# Table of distance to the site's neighbours and change in volume per atom for point defects in crystals that contain niobium

Listed below are the distance to the site's neighbours and change in volume per atom of 8 point defects in crystals that contain niobium, each computed at the PET-OMat-S level with UPET.

```
crystal     crystal structure                      defect  mean distance to neighbours (Å)  change in volume (%)
Nb3Al                   Pm-3n  Zn-doped, cell of 32 atoms                             2.92                 −0.19
Ti2NbAl9                 C2/m  Hg-doped, cell of 24 atoms                             2.89                  2.11
NbSi2                  P6_422  Mo-doped, cell of 27 atoms                             2.69                 −1.02
Ta2NbN3                  Amm2                     6.67% O                             2.27                  0.26
TiNbN2                   Pmm2                     12.5% C                             2.21                  0.88
Ti2NbCN2                P-3m1                      25% Ta                             2.18                 −0.10
TiNb2Mo2N5               P3m1                       25% V                             2.12                 −1.37
TaNbO5                 P2_1/m  Mo-doped, cell of 28 atoms                             1.98                  0.03
```

Among these crystals, the change in volume per atom reached its maximum of 2.11 % for Hg-doped Ti2NbAl9 and its minimum of −1.37 % for TiNb2Mo2N5 with 25% V. The change in volume per atom and the distance to the site's neighbours did not show any consistent trend with respect to each other in this set.